Calculated values of formation energy, transverse speed of sound and longitudinal speed of sound follow for 8 crystals that contain bismuth. Method: PBEsol. Program: unnamed code.

```
crystal             formation energy (eV/atom)  transverse speed of sound (km/s)  longitudinal speed of sound (km/s)
Cd2BiSbO6 (R3)                         -1.2741                             2.205                                 4.6
CdBiO3 (R3)                            -1.0619                             2.032                                 4.3
ThBi (CsCl type)                       -0.5939                             1.583                                 3.2
ThBi (NiAs type)                       -0.4990                             1.545                                 3.1
PtBi (NiAs type)                       -0.2636                             1.518                                 3.4
In4BiAs3 (P-43m)                       -0.0997                             1.903                                 3.6
In4Bi3As (P-43m)                        0.0186                             1.497                                 3.0
InBi (zinc blende)                      0.0538                             1.425                                 2.8
```

InBi has the highest formation energy in the table, at 0.0538 eV/atom, and Cd2BiSbO6 the lowest, at -1.2741 eV/atom. A higher transverse speed of sound tends to go with a lower formation energy, though not in every case.

In4BiAs3 goes against this. Its transverse speed of sound is higher than that of ThBi (NiAs type) (1.903 km/s against 1.545 km/s), yet its formation energy is higher (-0.0997 eV/atom against -0.4990 eV/atom). Mean formation energy: -0.0091 eV/atom for the 3 crystals that contain indium, -0.7385 eV/atom for the rest.